## A table of work function and surface energy for films with (11-20) faces

We worked through 10 films with (11-20) faces in GPAW 26.7.0, computing the work function and surface energy of each with PBE, and the results went into the table below.

```json
[
  {"crystal": "ZrHf3(11-20)", "crystal structure": "P-6m2", "film": "9.6 Å", "work function (eV)": 3.157, "surface energy (J/m²)": 1.8},
  {"crystal": "Li4Mg2GaAu(11-20)", "crystal structure": "R3m", "film": "4.6 Å", "work function (eV)": 3.301, "surface energy (J/m²)": 0.7},
  {"crystal": "Ti2BrN(11-20)", "crystal structure": "P-6m2", "film": "6.2 Å", "work function (eV)": 3.462, "surface energy (J/m²)": 0.5},
  {"crystal": "MgPb(11-20)", "crystal structure": "R-3m", "film": "3.6 Å", "work function (eV)": 4.011, "surface energy (J/m²)": 0.5},
  {"crystal": "YZn4Au(11-20)", "crystal structure": "P6/mmm", "film": "6.6 Å", "work function (eV)": 4.072, "surface energy (J/m²)": 1.0},
  {"crystal": "CuAuSnBi(11-20)", "crystal structure": "P3m1", "film": "4.4 Å", "work function (eV)": 4.285, "surface energy (J/m²)": 0.5},
  {"crystal": "TaPbSe2(11-20)", "crystal structure": "P-6m2", "film": "7.0 Å", "work function (eV)": 4.296, "surface energy (J/m²)": 0.8},
  {"crystal": "Si3SnC2(11-20)", "crystal structure": "P3m1", "film": "7.0 Å", "work function (eV)": 4.346, "surface energy (J/m²)": 0.6},
  {"crystal": "CoNiSi4(11-20)", "crystal structure": "R-3m", "film": "3.8 Å", "work function (eV)": 4.638, "surface energy (J/m²)": 1.4},
  {"crystal": "ZnSiP2(11-20)", "crystal structure": "P3m1", "film": "5.7 Å", "work function (eV)": 5.425, "surface energy (J/m²)": 0.6}
]
```

ZnSiP2(11-20) stood out with the largest work function of the set, 5.425 eV, and ZrHf3(11-20) with the smallest work function, 3.157 eV. Between surface energy and work function we found no clear relation in this table. Among the 3 crystals that contain silicon, the average work function was 4.803 eV, against 3.798 eV among all the others.